The change in volume per atom and distance to the site's neighbours in the following table were computed in the unnamed code with r2SCAN+rVV10, for 10 nitrogen-doped crystals that contain sulfur.

\begin{tabular}{lrrrr}
\hline
crystal & crystal structure & defect & change in volume (\%) & mean distance to neighbours (Å) \\
\hline
AgSbS & Pnma & N-doped, cell of 24 atoms & -3.865 & 2.134 \\
HfS2 & CdI2 type & N-doped, cell of 27 atoms & -2.723 & 2.042 \\
PdSeS & P2\_1/c & N-doped, cell of 24 atoms & -2.238 & 1.977 \\
Pd2Te2SeS & P3m1 & N-doped, cell of 36 atoms & -1.897 & 2.183 \\
W2Mo2TeS7 & P3m1 & N-doped, cell of 36 atoms & -1.116 & 2.007 \\
WMoSe2S2 & Pm & N-doped, cell of 24 atoms & -1.094 & 1.998 \\
Mo2TeSeS2 & P3m1 & N-doped, cell of 36 atoms & -0.934 & 1.988 \\
SnS2 & CdI2 type & N-doped, +1.6\% biaxial strain in the (0001) plane, cell of 27 atoms & -0.725 & 2.225 \\
TaS2 & R3m & N-doped, cell of 24 atoms & -0.659 & 2.006 \\
TaSn2Se4S2 & P3m1 & N-doped, cell of 36 atoms & -0.391 & 2.035 \\
\hline
\end{tabular}

Comparing the distance to the site's neighbours with the change in volume per atom, there is no clear relation between them for this set of crystals.